## Layer spacing, mean nearest-neighbour distance, band gap and energy above the bulk for a set of sheets that contain tellurium

For 10 sheets that contain tellurium, the layer spacing, mean nearest-neighbour distance, band gap and energy above the bulk were calculated with r2SCAN+D3(BJ) in the unnamed code, and the results are collected in the table.

```
crystal        form  layer spacing (Å)  mean nearest-neighbour distance (Å)  band gap (eV)  energy above the bulk (J/m²)
TaTeS      2 layers             6.5809                                 2.58           0.00                          0.48
MoTeS      3 layers             6.5981                                 2.52           0.00                          0.70
Hf3TiTe8   3 layers             6.9364                                 2.83           0.00                          0.34
InGeTe3    2 layers             7.2111                                 2.63           1.15                          0.29
GeBiTe3    4 layers             7.2925                                 2.67           0.77                          0.29
GaInTe2    3 layers             8.7617                                 2.68           0.91                          0.25
InTe       3 layers             8.9686                                 2.81           1.11                          0.24
InSbTe2Se  3 layers             9.9968                                 2.92           0.00                          0.38
ScSbTe2Se  3 layers            10.0292                                 2.85           0.00                          0.43
Bi2Te3     3 layers            10.6856                                 3.10           0.74                          0.32
```

Of the crystals in the table, Bi2Te3 has the largest layer spacing at 10.6856 Å, and TaTeS has the smallest, at 6.5809 Å. Crystals with a larger layer spacing tend to have a larger mean nearest-neighbour distance as well. The trend does not hold everywhere. Compared with Hf3TiTe8, GeBiTe3 has a larger layer spacing (7.2925 Å against 6.9364 Å), but its mean nearest-neighbour distance is smaller (2.67 Å against 2.83 Å).